# Maximum atomic spin moment and volume per atom computed for a set of crystals of space group I4/mcm

The table lists the maximum atomic spin moment and volume per atom of 8 crystals of space group I4/mcm, calculated with PBEsol in VASP 6.6.1.

```
crystal	max. spin moment of an atom (μB)	volume per atom (Å³)
Co2Ir	1.60	13.0
CaFeF4	3.64	12.6
Co2Ru	1.44	12.5
CrSb2	1.98	19.4
Co2Ag	1.75	13.8
CuRh2	0.67	13.2
SrMnO3	2.46	10.7
Co2Ni	1.74	11.0
```

The calculated maximum atomic spin moment was largest for CaFeF4 (3.64 μB) and smallest for CuRh2 (0.67 μB). Comparing maximum atomic spin moment with volume per atom for these crystals gave no clear tendency in either direction.